The following table gives the density of states near the Fermi level and maximum shift of a host atom of 12 point defects in crystals that contain nitrogen, as calculated in the unnamed plane-wave code with PBEsol.

| crystal | crystal structure | defect | DOS within 0.4 eV of the Fermi level (states/eV per atom) | max. shift of a host atom (Å) |
|---|---|---|---|---|
| ZrN | rock salt | C interstitial, cell of 33 atoms | 0.294 | 1.389 |
| TaWN2 | P-6m2 | N interstitial, cell of 37 atoms | 0.348 | 0.673 |
| ZrHfTi2N2 | Cmmm | Ti interstitial, cell of 25 atoms | 0.590 | 0.553 |
| ZrTi4N5 | I4/m | N vacancy (next to 5 Ti and 1 Zr), cell of 29 atoms | 0.432 | 0.113 |
| ScN | rock salt | N vacancy, cell of 53 atoms | 0.117 | 0.085 |
| Nb5C2N3 | P-6m2 | N-on-C antisite, cell of 40 atoms | 0.396 | 0.015 |
| Zr4C3N | Pm-3m | C-on-N antisite, cell of 32 atoms | 0.204 | 0.008 |
| Zr3Hf2N5 | C2/m | Hf vacancy, cell of 29 atoms | 0.254 | 0.121 |
| NbVN2 | P-6 | Nb-on-V antisite (site 2 of 3), cell of 36 atoms | 0.173 | 0.045 |
| Ta4N5 | I4/m | N interstitial, cell of 37 atoms | 0.172 | 0.712 |
| TaMoN2 | P-3m1 | Mo-on-Ta antisite (site 1 of 2), cell of 32 atoms | 0.380 | 0.037 |
| Hf4TiN5 | I4/mmm | Hf vacancy (site 2 of 2), cell of 49 atoms | 0.293 | 0.154 |

The highest density of states near the Fermi level in the table belongs to the Ti interstitial in ZrHfTi2N2 (0.590 states/eV per atom), and the lowest belongs to the N vacancy in ScN (0.117 states/eV per atom). The maximum shift of a host atom does not follow the density of states near the Fermi level in any clear way across this set.

Taking the 3 crystals that contain titanium as one group, their mean density of states near the Fermi level is 0.438 states/eV per atom. The remaining crystals have a mean of 0.260 states/eV per atom. Two crystals with nearly equal density of states near the Fermi level are the Nb-on-V antisite in NbVN2 (0.173 states/eV per atom) and the N interstitial in Ta4N5 (0.172 states/eV per atom). Their maximum shift of a host atom still differs clearly: 0.045 Å for the Nb-on-V antisite in NbVN2, 0.712 Å for the N interstitial in Ta4N5.